Calculated Poisson's ratio, minimum optical phonon frequency, longitudinal speed of sound and lattice parameter c for crystals of space group Pmc2_1 that contain germanium

Calculated values of the Poisson's ratio, minimum optical phonon frequency, longitudinal speed of sound and lattice parameter c for 6 crystals of space group Pmc2_1 that contain germanium are collected in the table. The calculations used PET-OMat-S in UPET.

```
crystal,Poisson's ratio,min. optical phonon at Γ (cm⁻¹),longitudinal speed of sound (km/s),c (Å)
ZrPtGe2,0.363,64,4.1,6.412
VMoGe4,0.234,95,5.8,6.368
NiIrSiGe,0.313,97,5.0,5.510
NiPtSiGe,0.330,79,4.7,5.497
CoNiSiGe,0.311,128,6.0,5.322
SiGeSn2N4,0.225,58,5.9,5.054
```

On the whole, the Poisson's ratio is lower where the longitudinal speed of sound is higher. CoNiSiGe goes against this tendency. Its longitudinal speed of sound is higher than that of VMoGe4 (6.0 km/s against 5.8 km/s), yet its Poisson's ratio, 0.311, is higher than the 0.234 of VMoGe4. Of all the crystals listed, CoNiSiGe has the highest longitudinal speed of sound (6.0 km/s) and ZrPtGe2 the lowest (4.1 km/s).